The values in the table come from PW91 calculations in SIESTA and give the work function and density of states near the Fermi level of 14 films with (110) faces. For the structures, we rely on a prior relaxation with PBE.

| crystal | crystal structure | film | work function (eV) | DOS within 0.2 eV of the Fermi level (states/eV per atom) |
|---|---|---|---|---|
| HfSi2(110) | Cmcm | 7.1 Å | 2.982 | 0.404 |
| LaNiSi(110) | I4_1md | 7.4 Å | 3.023 | 0.713 |
| HfTiSi2(110) | P2_1/m | 15.1 Å | 3.084 | 0.570 |
| Ti2CN(110) | P4/mmm | 6.4 Å | 3.438 | 0.317 |
| HfCo(110) | CsCl type | 6.7 Å | 3.735 | 0.707 |
| LiInCdNi(110) | F-43m | 6.8 Å | 3.792 | 0.508 |
| ZrTiC2(110) | P4/mmm | 11.4 Å | 3.973 | 0.210 |
| Ta2NbRu3(110) | P4/mmm | 4.3 Å | 4.095 | 1.147 |
| TiMoSi4(110) | F222 | 6.1 Å | 4.103 | 0.607 |
| Mo(110) | bcc | 8.9 Å | 4.210 | 0.987 |
| MnAlAu2(110) | Heusler | 6.8 Å | 4.403 | 0.487 |
| AlPt(110) | P2_13 | 10.4 Å | 4.461 | 0.360 |
| FeCoPd2(110) | Pmmm | 6.6 Å | 4.716 | 1.018 |
| RuSi(110) | CsCl type | 10.4 Å | 4.787 | 0.351 |

We find no clear connection between the work function and the density of states near the Fermi level of these crystals. A close match in work function, 4.095 eV for Ta2NbRu3(110) and 4.103 eV for TiMoSi4(110), comes here with a clear gap in density of states near the Fermi level, 1.147 states/eV per atom against 0.607 states/eV per atom.